**Computed ionisation energy, electron affinity and minimum direct gap of selected sheets that contain selenium**

Calculations with r2SCAN+rVV10 in VASP were carried out for 8 sheets that contain selenium, and the resulting ionisation energy, electron affinity and minimum direct gap are collected below. Prior to these calculations, the structures had been relaxed with rev-vdW-DF2.

| crystal | form | ionisation energy (eV) | electron affinity (eV) | minimum direct gap (eV) |
|---|---|---|---|---|
| PbBi2Se4 | 2 layers | 5.781 | 5.1 | 0.71 |
| Sc2Ge2Se5 | 2 layers | 5.967 | 4.9 | 1.04 |
| Sb4Te5Se | single layer | 5.092 | 4.3 | 1.00 |
| GeSe | 4 layers | 4.732 | 3.7 | 1.08 |
| WSe2 | parallel, Se over Se | 5.293 | 3.7 | 1.72 |
| Sn2SeS | 2 layers | 4.513 | 3.6 | 1.25 |
| B2SeC | 2 layers | 4.014 | 3.4 | 3.17 |
| Sn2TeSe | single layer | 4.256 | 3.4 | 0.86 |

The ionisation energy is highest for Sc2Ge2Se5, with 5.967 eV, and lowest for B2SeC, with 4.014 eV. A general tendency is seen: as the ionisation energy becomes higher, the electron affinity mostly becomes larger too. The tendency does not hold for Sc2Ge2Se5 compared with PbBi2Se4. With ionisation energy values of 5.967 eV and 5.781 eV, their electron affinities are 4.9 eV and 5.1 eV, so the electron affinity of Sc2Ge2Se5 is smaller.